## Calculated distance to the site's neighbours, maximum atomic spin moment, substitution energy and gap between filled and empty levels of point defects in crystals that contain oxygen

Here we turn to 10 point defects in crystals that contain oxygen, whose distance to the site's neighbours, maximum atomic spin moment, substitution energy and gap between filled and empty levels were calculated with r2SCAN+D3(BJ). All calculations were made in the unnamed code, and the table below sets out the results.

| crystal | crystal structure | defect | mean distance to neighbours (Å) | max. spin moment of an atom (μB) | substitution energy (eV) | gap between filled and empty levels (eV) |
|---|---|---|---|---|---|---|
| TiO2 | I4_1/amd | Na-doped, cell of 54 atoms | 2.27 | 0.335 | 9.89 | 1.3 |
| K2TaSbO6 | Fm-3m | N-doped, cell of 40 atoms | 2.00 | 0.592 | 5.36 | 0.0 |
| NaLiNb2O6 | R3 | N-doped, cell of 40 atoms | 2.19 | 0.615 | 5.34 | 1.0 |
| InGaZnO4 | R3m | N-doped, cell of 28 atoms | 2.14 | 0.483 | 5.33 | 0.0 |
| Ba2ZnMoO6 | Fm-3m | N-doped, cell of 40 atoms | 1.92 | 0.283 | 5.14 | 0.0 |
| Mg3Zn5O8 | Cm | Ag-doped, cell of 32 atoms | 2.20 | 0.297 | 4.29 | 0.0 |
| SrO2 | Cmcm | K-doped, cell of 36 atoms | 2.65 | 0.182 | 4.08 | 0.0 |
| GeO2 | P3_121 | Bi-doped, cell of 27 atoms | 2.10 | 0.263 | 3.68 | 0.5 |
| MgSnO2 | Pm | In-doped, cell of 24 atoms | 2.33 | 0.079 | 3.55 | 0.3 |
| AgNO2 | Imm2 | C-doped, cell of 32 atoms | 1.24 | 0.092 | -1.35 | 0.4 |

The gap between filled and empty levels and the substitution energy do not appear to be related in any clear way for these crystals. If we separate the 3 crystals that contain zinc from the rest, the mean gap between filled and empty levels is 0.0 eV in the first group and 0.5 eV in the second.

The defects are neutral, and their energies are for atoms exchanged with the pure elements.